Calculations with PBEsol in VASP gave the mean nearest-neighbour distances of the 11 crystals that contain nickel listed here. Mean atomic masses were taken from the composition given by each formula and were not part of the calculated results.

```
crystal      structure  mean nearest-neighbour distance (Å)  mean atomic mass (u)
NiCuAuSn         F-43m                                 2.70                   109
RbIn6Ni4         P-6m2                                 2.68                    92
NiIr3Si3Ge          Pm                                 2.40                    99
MnFeCoNi9         Amm2                                 2.44                    58
LaNi2Si2          Fmmm                                 2.49                    62
NiAuSn4         P4/mmm                                 2.75                   122
NiW4              Fmmm                                 2.59                   159
TiNi2PtSi4          Pm                                 2.36                    59
CoNiTe2          P-3m1                                 2.58                    93
Ni6Pd2Si7Ge         Pm                                 2.31                    52
Y2Ni2SiTe          R3m                                 2.58                    75
```

Crystals with a larger mean nearest-neighbour distance tended to have a higher mean atomic mass as well. An exception was Y2Ni2SiTe: its mean nearest-neighbour distance of 2.58 Å was larger than the 2.40 Å of NiIr3Si3Ge, yet its mean atomic mass, 75 u, was lower than that of NiIr3Si3Ge, 99 u.

For NiW4 the mean nearest-neighbour distance came to 2.59 Å and for CoNiTe2 to 2.58 Å, almost the same, yet the mean atomic mass was 159 u for NiW4 and 93 u for CoNiTe2. NiAuSn4 showed the largest mean nearest-neighbour distance in the table (2.75 Å), while the smallest mean nearest-neighbour distance, 2.31 Å, was found for Ni6Pd2Si7Ge.